Take 11 crystals of space group C2/m. Their band gaps, as listed below, were obtained from mBJ calculations in VASP. All structures had already been relaxed with PBE. The values here were calculated on those structures. The mean atomic mass is the exception among the columns. It follows from the formula alone.

| crystal | band gap (eV) | mean atomic mass (u) |
|---|---|---|
| ScGaO3 | 5.353 | 32.54 |
| Mg5ZnO6 | 5.342 | 23.57 |
| LuScO3 | 5.119 | 53.58 |
| Mg3ZnO4 | 4.936 | 25.29 |
| ZnSiO3 | 4.404 | 28.29 |
| In2Ge2O7 | 3.970 | 44.26 |
| Zn2As2O7 | 3.782 | 35.69 |
| Sc2Al2InN5 | 2.118 | 32.87 |
| HgSiO3 | 1.580 | 55.33 |
| Sr2TaInN4 | 1.298 | 65.88 |
| TiPt2SnS8 | 1.083 | 67.77 |

The mean atomic mass and the band gap tend to go opposite ways. A higher mean atomic mass usually comes with a smaller band gap. There can be exceptions. LuScO3 and Sc2Al2InN5 break the pattern. The mean atomic mass of LuScO3 is higher: 53.58 u against 32.87 u. But its band gap is larger: 5.119 eV against 2.118 eV.